**Films with (10-10) faces: work function and surface energy**

The table lists 12 films with (10-10) faces together with their work function and surface energy, as calculated with PBEsol in GPAW 26.7.0.

```
crystal        crystal structure    film  work function (eV)  surface energy (J/m²)
InBi(10-10)            NiAs type  10.8 Å               4.488                   0.40
PtPb(10-10)            NiAs type   3.7 Å               4.193                   0.83
ScAgGe(10-10)              P-62m  19.7 Å               3.890                   1.49
NbSiC2(10-10)             P6_3mc  11.1 Å               4.234                   1.67
Nb2N3(10-10)               P-3m1   5.2 Å               3.855                   2.19
NbN(10-10)             NiAs type  10.2 Å               3.760                   2.61
FeNi(10-10)                 R-3m   5.0 Å               4.691                   2.66
FeCo(10-10)                 R-3m   5.7 Å               4.647                   2.78
ZrNbC2(10-10)               R-3m   3.7 Å               3.207                   3.00
WMo2(10-10)            CdI2 type   7.7 Å               4.267                   3.47
V2C(10-10)             CdI2 type   5.0 Å               3.419                   3.56
TaW6(10-10)                  R-3   3.4 Å               4.704                   3.69
```

As far as this table goes, the work function and the surface energy look unrelated. Of the crystals in the table, TaW6(10-10) has the largest work function, at 4.704 eV, and ZrNbC2(10-10) the smallest, at 3.207 eV. The work function barely separates NbSiC2(10-10) from WMo2(10-10), at 4.234 eV and 4.267 eV, while the surface energy does, at 1.67 J/m² and 3.47 J/m². Splitting the table, we find a mean work function of 3.620 eV for the 3 crystals that contain carbon and 4.277 eV for the others.